**Table of maximum atomic spin moment and formation energy for crystals that contain indium**

Each row of the table is one of 7 crystals that contain indium. The columns give the maximum atomic spin moment and formation energy. All entries were obtained with PBE+U in VASP 6.6.1.

| crystal | structure | max. spin moment of an atom (μB) | formation energy (eV/atom) |
|---|---|---|---|
| RbInFeF6 | Imma | 3.78 | -2.83 |
| In4Fe2O9 | Pbam | 4.26 | -1.65 |
| EuInClO2 | Cmcm | 6.74 | -2.33 |
| SrInCo4O7 | Cmc2_1 | 2.95 | -1.70 |
| InNiCuF6 | P4_2nm | 1.83 | -2.27 |
| InFeCu2F7 | Imma | 3.78 | -2.09 |
| Mn2In3CoO9 | Cmc2_1 | 3.83 | -1.86 |

- Sorted by formation energy, the table starts with RbInFeF6 at -2.83 eV/atom. It ends with In4Fe2O9 at -1.65 eV/atom.
- The maximum atomic spin moment and the formation energy show no clear relation in this table.
- The 4 crystals that contain oxygen have a mean formation energy of -1.89 eV/atom. The others have a mean of -2.40 eV/atom.

Limitation: the calculations say nothing about whether the crystals can be made. Some exist only on paper.